# Films with (110) faces: electron affinity, band gap and ionisation energy

Calculations with r2SCAN in VASP supply the electron affinity, band gap and ionisation energy of 6 films with (110) faces, which the following table sets side by side.

```
crystal    crystal structure    film  electron affinity (eV)  band gap (eV)  ionisation energy (eV)
GeO2(110)             rutile  15.6 Å                   6.011          2.151                   8.162
SiO2(110)              I-42d  10.6 Å                   4.081          4.368                   8.449
CdS(110)         zinc blende   6.2 Å                   3.946          2.156                   6.102
AlN(110)           rock salt  21.5 Å                   3.071          1.658                   4.729
LiCl(110)          rock salt  10.7 Å                   1.085          5.958                   7.043
NaH(110)           rock salt  10.2 Å                   0.894          3.467                   4.362
```

Where the electron affinity is larger, the ionisation energy tends to be higher too. Compare GeO2(110) with SiO2(110). The electron affinity is larger for GeO2(110), 6.011 eV against 4.081 eV, and still the ionisation energy of GeO2(110) is lower: 8.162 eV against 8.449 eV. The highest ionisation energy belongs to SiO2(110) (8.449 eV) and the lowest to NaH(110) (4.362 eV).